The table below gathers 8 crystals that contain lead and gives their effective hole mass, formation energy, mean nearest-neighbour distance and density, all calculated with SCAN in VASP.

```
crystal,structure,hole mass (mₑ),formation energy (eV/atom),mean nearest-neighbour distance (Å),density (g/cm³)
Ba2TiPbO6,P4/mmm,1.3,-2.6885,2.186,7.341
Sr2ZrPbO6,Fm-3m,1.3,-2.7529,2.246,6.425
LaTiAlPbO6,F-43m,0.9,-3.1470,2.068,7.515
SrNiWPbO6,F-43m,0.7,-2.2135,2.101,8.578
Pb4Te3Se,P3m1,0.6,-0.2999,3.051,6.513
TaPb2BiO6,C2/m,0.5,-1.8982,2.123,10.064
Ti2SnPbO6,P4/mmm,0.4,-2.5052,2.118,7.162
Sr3PbO4,Pm-3m,0.2,-2.5684,2.584,6.427
```

The mean nearest-neighbour distance and the density tend to pull in opposite directions: where the mean nearest-neighbour distance is larger, the density is usually lower. Not every crystal follows suit. Although Pb4Te3Se exceeds Sr2ZrPbO6 in mean nearest-neighbour distance, with 3.051 Å against 2.246 Å, its density of 6.513 g/cm³ is higher than that of Sr2ZrPbO6, which is 6.425 g/cm³.

With a mean nearest-neighbour distance of 2.123 Å for TaPb2BiO6 and 2.118 Å for Ti2SnPbO6, the two crystals are nearly matched, but their density is not, at 10.064 g/cm³ and 7.162 g/cm³. The density spans a range from 6.425 g/cm³ for Sr2ZrPbO6 up to 10.064 g/cm³ for TaPb2BiO6.